### Computed Young's modulus, Debye temperature, elastic constant C12 and density across crystals that contain selenium

For each of 11 crystals that contain selenium, the table gives the Young's modulus, Debye temperature, elastic constant C12 and density as calculated with PET-MAD-S 1.6 in UPET 0.3.1.

```
crystal              structure  Young's modulus (GPa)  elastic Debye temperature (K)  C12 (GPa)  density (g/cm³)
NaMoSe3       cubic perovskite                     14                          116.5       66.7              4.8
MgHg4Te3Se2              I-4m2                     35                          143.4       25.1              7.0
MgCdHgSe3                 P3m1                     42                          181.9       37.9              5.6
CaAlGaSe4                  I-4                     32                          195.0       21.3              4.0
TlCuSeS                    P-4                     56                          206.2       54.6              6.6
Zn2Cd2TeSe2S              P3m1                     53                          217.5       37.9              5.3
NaBiSeS                    R3m                     61                          234.7       23.9              5.6
Mg2Zn2TeSe3               P3m1                     53                          243.1       34.5              4.3
Zn5Se4S                  I-4m2                     80                          291.7       28.3              5.1
Mg2Zn4Se3S3               P3m1                     68                          299.9       44.8              4.0
Ge2SeS                    R-3m                     89                          318.6       26.9              5.0
```

No clear link between the Debye temperature and the elastic constant C12 appears in these data. The highest elastic constant C12 belongs to NaMoSe3 and the lowest elastic constant C12 to CaAlGaSe4.